**Computed density and volume per atom for a set of crystals of three elements**

Calculations with RPBE in VASP provided the density and volume per atom of 17 crystals of three elements, which are presented in the following table. The mean atomic mass requires no calculation of the kind reported here, since it is fixed by the chemical formula.

```
crystal         structure  density (g/cm³)  volume per atom (Å³)  mean atomic mass (u)
CsSnI3   cubic perovskite             3.93                 53.46                126.46
LaRu2P2            I4/mmm             7.37                 18.15                 80.60
Sr3SnO              Pm-3m             4.57                 28.92                 79.51
SrMn2P2             P-3m1             4.52                 19.07                 51.89
LaIrSi3              I4mm             7.44                 18.55                 83.08
LaRuSi3              I4mm             5.82                 18.50                 64.85
CdSnAs2             I-42d             5.18                 30.52                 95.24
KTaO3    cubic perovskite             6.66                 13.37                 53.61
HfSiO4           I4_1/amd             6.70                 11.18                 45.10
ZrSiO4           I4_1/amd             4.45                 11.41                 30.55
InAgI2              P-3m1             5.13                 38.53                119.12
BaZrB3   cubic perovskite             4.12                 21.01                 52.20
SrVO3    cubic perovskite             5.20                 11.91                 37.31
Ba2IrO4            I4/mmm             7.68                 16.39                 75.84
SrAlSi              P-6m2             3.07                 25.75                 47.56
CsPbCl3  cubic perovskite             3.70                 40.12                 89.29
ZrReH              P4/nmm            11.43                 13.49                 92.81
```

CsSnI3 shows the largest volume per atom in the set, 53.46 Å³, while the smallest volume per atom, 11.18 Å³, is found for HfSiO4. Crystals with a higher mean atomic mass tend to have a larger volume per atom as well, although the trend is not without exceptions. ZrReH and SrAlSi go against this tendency. ZrReH has the higher mean atomic mass of the two (92.81 u against 47.56 u). Yet its volume per atom is smaller: 13.49 Å³ against 25.75 Å³. Crystals that contain tin, 3 in number, show a mean volume per atom of 37.63 Å³, while the others show 19.82 Å³.